### Results for crystals that contain nitrogen: Fermi velocity and mean nearest-neighbour distance

For 10 crystals that contain nitrogen, the Fermi velocity and mean nearest-neighbour distance were calculated with optB88-vdW, using Quantum ESPRESSO. The values are collected below.

```json
[
  {"crystal": "ZrN", "structure": "rock salt", "mean Fermi velocity (×10⁵ m/s)": 9.9, "mean nearest-neighbour distance (Å)": 2.298},
  {"crystal": "MoN", "structure": "NiAs type", "mean Fermi velocity (×10⁵ m/s)": 6.7, "mean nearest-neighbour distance (Å)": 2.183},
  {"crystal": "WN", "structure": "wurtzite", "mean Fermi velocity (×10⁵ m/s)": 3.9, "mean nearest-neighbour distance (Å)": 2.002},
  {"crystal": "ZrNbCN", "structure": "P4/mmm", "mean Fermi velocity (×10⁵ m/s)": 7.4, "mean nearest-neighbour distance (Å)": 2.266},
  {"crystal": "WN", "structure": "NiAs type", "mean Fermi velocity (×10⁵ m/s)": 7.9, "mean nearest-neighbour distance (Å)": 2.197},
  {"crystal": "WN", "structure": "rock salt", "mean Fermi velocity (×10⁵ m/s)": 8.0, "mean nearest-neighbour distance (Å)": 2.181},
  {"crystal": "TaN", "structure": "rock salt", "mean Fermi velocity (×10⁵ m/s)": 9.6, "mean nearest-neighbour distance (Å)": 2.209},
  {"crystal": "ZrTaCN", "structure": "P4/mmm", "mean Fermi velocity (×10⁵ m/s)": 8.6, "mean nearest-neighbour distance (Å)": 2.261},
  {"crystal": "HfN", "structure": "rock salt", "mean Fermi velocity (×10⁵ m/s)": 10.6, "mean nearest-neighbour distance (Å)": 2.265},
  {"crystal": "WN", "structure": "WC type", "mean Fermi velocity (×10⁵ m/s)": 6.9, "mean nearest-neighbour distance (Å)": 2.205}
]
```

The mean nearest-neighbour distance and the Fermi velocity tend to go together. A larger mean nearest-neighbour distance usually comes with a higher Fermi velocity. Compare ZrNbCN and TaN: the mean nearest-neighbour distance is 2.266 Å for ZrNbCN and 2.209 Å for TaN, while the Fermi velocity is 7.4 ×10⁵ m/s and 9.6 ×10⁵ m/s. So here the larger mean nearest-neighbour distance goes with the lower Fermi velocity. The mean nearest-neighbour distance ranges from 2.002 Å for WN (wurtzite) up to 2.298 Å for ZrN.